Computed values: density of states near the Fermi level and maximum atomic spin moment of point defects in crystals that contain oxygen

Here we look at 8 point defects in crystals that contain oxygen. For each one, the table gives the density of states near the Fermi level and maximum atomic spin moment as calculated with r2SCAN using the unnamed code. These calculations start from structures that had already been relaxed with PBE.

| crystal | crystal structure | defect | DOS within 0.4 eV of the Fermi level (states/eV per atom) | max. spin moment of an atom (μB) |
|---|---|---|---|---|
| NbVO4 | Pmma | V vacancy, cell of 23 atoms | 0.152 | 0.6 |
| Fe2TeO6 | P4_2/mnm | O vacancy (site 1 of 2), cell of 35 atoms | 0.216 | 3.9 |
| TiVW2O8 | Immm | Ti-on-W antisite, cell of 36 atoms | 0.289 | 1.7 |
| IrMo3O8 | R-3 | O interstitial, cell of 25 atoms | 0.291 | 1.0 |
| GaInCuO4 | R3m | In vacancy, cell of 27 atoms | 0.307 | 0.7 |
| Ti3WO8 | Cmmm | Cl-doped, cell of 24 atoms | 0.362 | 0.3 |
| CoO | R-3m | Co vacancy, cell of 27 atoms | 0.375 | 2.6 |
| In2CuO4 | spinel | Cu vacancy, cell of 27 atoms | 0.443 | 0.9 |

Among these crystals, the Cu vacancy in In2CuO4 has the highest density of states near the Fermi level (0.443 states/eV per atom). The lowest value, 0.152 states/eV per atom, is found for the V vacancy in NbVO4. Next, look at maximum atomic spin moment against density of states near the Fermi level. Here the values do not follow any clear pattern.